Calculated values of density and mean nearest-neighbour distance are tabulated for 8 crystals with the bcc structure. The method is PET-MAD-S 1.6 and the program UPET.

| crystal | density (g/cm³) | mean nearest-neighbour distance (Å) |
|---|---|---|
| Au | 18.352 | 2.850 |
| Ni | 9.354 | 2.383 |
| Cu | 9.199 | 2.461 |
| Cd | 8.547 | 3.050 |
| Zr | 6.535 | 3.111 |
| Ra | 4.965 | 4.614 |
| Cs | 1.877 | 5.345 |
| Li | 0.539 | 3.028 |

On the whole, the density is lower where the mean nearest-neighbour distance is larger. Zr and Li go against this: Zr has the larger mean nearest-neighbour distance (3.111 Å against 3.028 Å), yet its density is higher (6.535 g/cm³ against 0.539 g/cm³). Cs has the largest mean nearest-neighbour distance in the table (5.345 Å) and Ni the smallest (2.383 Å). Compare Cd and Li: the mean nearest-neighbour distance is 3.050 Å and 3.028 Å, practically the same, but the density is 8.547 g/cm³ and 0.539 g/cm³.